Table of density and mean nearest-neighbour distance for crystals that contain copper

This table gives density and mean nearest-neighbour distance for 10 crystals that contain copper. They were computed in the unnamed code at the HSE03 level. The column of mean atomic mass is derived from the formula alone and involves no calculation.

```
crystal	structure	density (g/cm³)	mean nearest-neighbour distance (Å)	mean atomic mass (u)
In2CuAu2Sb	R3m	9.937	2.7266	134.8
CuAgSn	R-3m	8.161	2.6259	96.7
InCu2N	R-3m	7.632	2.2699	64.0
InCuSn	R-3m	7.523	2.7539	99.0
AlNi2Cu3O6	C2/m	5.825	1.8500	35.9
CdCu2SnSe3S	Cm	5.416	2.4183	78.4
ZnCu2SnSe3S	Cm	5.316	2.3844	72.5
AlCuO2	R-3m	5.103	1.8736	30.6
CaCu2SnSe3S	Cm	4.565	2.4552	69.4
CuCSN	R3m	2.812	1.4756	30.4
```

A higher mean atomic mass is, as a rule, accompanied by a larger mean nearest-neighbour distance. In2CuAu2Sb departs from this pattern relative to InCuSn. Its mean atomic mass is higher, 134.8 u against 99.0 u, while its mean nearest-neighbour distance is smaller, 2.7266 Å against 2.7539 Å.

These results do not establish that every listed crystal can be synthesized. Some are known only from calculations.